Crystals that contain nickel compared by net spin moment per atom, Fermi velocity and degree of spin polarisation near the Fermi level

The table below gives the net spin moment per atom, Fermi velocity and degree of spin polarisation near the Fermi level of 9 crystals that contain nickel, calculated with LDA (VWN) in FLEUR MaX-R8.1. Before these calculations, the structures had been relaxed with PBE, which is not the method used for the values here. The mean atomic mass in the table is not a calculated result. It follows directly from the chemical formula.

| crystal | net moment per atom (μB) | mean atomic mass (u) | mean Fermi velocity (×10⁵ m/s) | degree of spin polarisation (%) |
|---|---|---|---|---|
| MnNi (CsCl type) | 2.158 | 56.8 | 3.483 | 62 |
| MnFeNi2 (Pmmm) | 1.805 | 57.0 | 2.560 | 27 |
| FeNi (CsCl type) | 1.742 | 57.3 | 2.469 | 79 |
| MnNi2Sn (Heusler) | 0.991 | 72.8 | 4.262 | 27 |
| Ni3Pt (Cu3Au type) | 0.581 | 92.8 | 2.428 | 62 |
| Ni2PdPt (P2/m) | 0.500 | 104.7 | 2.452 | 68 |
| CoNiPdPt (Pmmm) | 0.858 | 104.8 | 2.593 | 69 |
| FeNiPtRe (Pmmm) | 0.461 | 124.0 | 2.408 | 5 |
| NiPt (R-3m) | 0.489 | 126.9 | 3.099 | 64 |

The net spin moment per atom runs from 0.461 μB for FeNiPtRe up to 2.158 μB for MnNi. A higher mean atomic mass usually goes with a smaller net spin moment per atom in this table. This is a tendency, and it has exceptions. CoNiPdPt and Ni3Pt run against this: CoNiPdPt has the higher mean atomic mass (104.8 u against 92.8 u), yet its net spin moment per atom is larger (0.858 μB against 0.581 μB).